**Table of net spin moment per atom, density of states near the Fermi level and degree of spin polarisation near the Fermi level for crystals of four elements**

Below are the net spin moment per atom, density of states near the Fermi level and degree of spin polarisation near the Fermi level of 7 crystals of four elements. They were calculated with revPBE. The program was SIESTA. The crystal structures had been relaxed beforehand with a different method, PBEsol. The column for mean atomic mass needs no calculation. It is taken from the chemical formula.

| crystal | net moment per atom (μB) | mean atomic mass (u) | DOS within 0.2 eV of the Fermi level (states/eV per atom) | degree of spin polarisation (%) |
|---|---|---|---|---|
| MnFeNiPt (Pmmm) | 1.57 | 91.1 | 1.2 | 7 |
| FeWMoB2 (Cmmm) | 0.37 | 71.5 | 0.5 | 28 |
| Ti2VMn4W (R-3m) | 0.07 | 68.8 | 0.5 | 30 |
| In2Co3Pd3Sn2 (Pmm2) | 0.28 | 96.3 | 0.9 | 37 |
| CoCuAgMo (F-43m) | 0.24 | 81.6 | 1.0 | 62 |
| TiCdH3F3 (Pmmm) | 0.05 | 27.5 | 0.1 | 72 |
| SrCaVO4 (I4mm) | 0.12 | 34.7 | 0.3 | 84 |

The highest density of states near the Fermi level belongs to MnFeNiPt. The lowest density of states near the Fermi level belongs to TiCdH3F3. Where the density of states near the Fermi level is higher, the mean atomic mass is usually higher too. Compare MnFeNiPt with In2Co3Pd3Sn2. The density of states near the Fermi level is higher for MnFeNiPt (1.2 states/eV per atom against 0.9 states/eV per atom). The mean atomic mass is lower for MnFeNiPt (91.1 u against 96.3 u). This runs against the tendency.